## Calculated bulk modulus, Young's modulus and formation energy for crystals that contain zinc

The table below lists the bulk modulus, Young's modulus and formation energy of 14 crystals that contain zinc, calculated with MACE-MPA-0 in MACE.

| crystal | bulk modulus (GPa) | Young's modulus (GPa) | formation energy (eV/atom) |
|---|---|---|---|
| ZnBeCd2Se4 (Pm) | 51.6 | 52.7 | -0.6204 |
| Hf4ZnPbC2 (P-6m2) | 128.8 | 190.4 | -0.6550 |
| Mg2ZnPd (P4/mmm) | 65.8 | 76.9 | -0.4287 |
| ZrZn4Bi2P2 (P4/mmm) | 59.6 | 56.5 | -0.1024 |
| ZnAl6In3 (P1) | 47.5 | 24.8 | 0.1037 |
| ZnAg2SnO4 (P-3m1) | 95.9 | 51.9 | -0.8848 |
| ZnBe3O4 (I-42m) | 180.2 | 257.1 | -2.4826 |
| Zn3HgSe4 (Cm) | 51.4 | 53.1 | -0.5766 |
| MgZnIn4O8 (F-43m) | 129.8 | 145.3 | -1.8461 |
| ZnBe2CdO4 (Pm) | 141.3 | 163.0 | -1.9537 |
| MgZn6O7 (C2/m) | 176.3 | 184.7 | -1.6340 |
| Zn5Te4S (R3m) | 46.4 | 53.7 | -0.5176 |
| MgZnAl4S8 (F-43m) | 90.5 | 105.6 | -1.1036 |
| CaZn2Cd3O6 (P3m1) | 92.0 | 58.6 | -1.5416 |

The highest formation energy in the table is found for ZnAl6In3 (0.1037 eV/atom), and the lowest formation energy for ZnBe3O4 (-2.4826 eV/atom). A higher bulk modulus mostly goes together with a lower formation energy in this table. An exception is found for Hf4ZnPbC2 and MgZnAl4S8: Hf4ZnPbC2 has the higher bulk modulus of the two (128.8 GPa against 90.5 GPa), yet its formation energy is higher (-0.6550 eV/atom against -1.1036 eV/atom). This is also observed for Mg2ZnPd and ZnBeCd2Se4. Here, Mg2ZnPd is found to have the higher bulk modulus of the two (65.8 GPa, against 51.6 GPa for ZnBeCd2Se4), but a formation energy of -0.4287 eV/atom, which is higher than the -0.6204 eV/atom of ZnBeCd2Se4. The formation energy of Hf4ZnPbC2 (-0.6550 eV/atom) and that of MgZnIn4O8 (-1.8461 eV/atom) differ clearly, even though their bulk modulus is almost the same (128.8 GPa and 129.8 GPa). A mean formation energy of -1.7238 eV/atom is obtained for the 6 crystals that contain oxygen, compared with -0.4876 eV/atom for the others.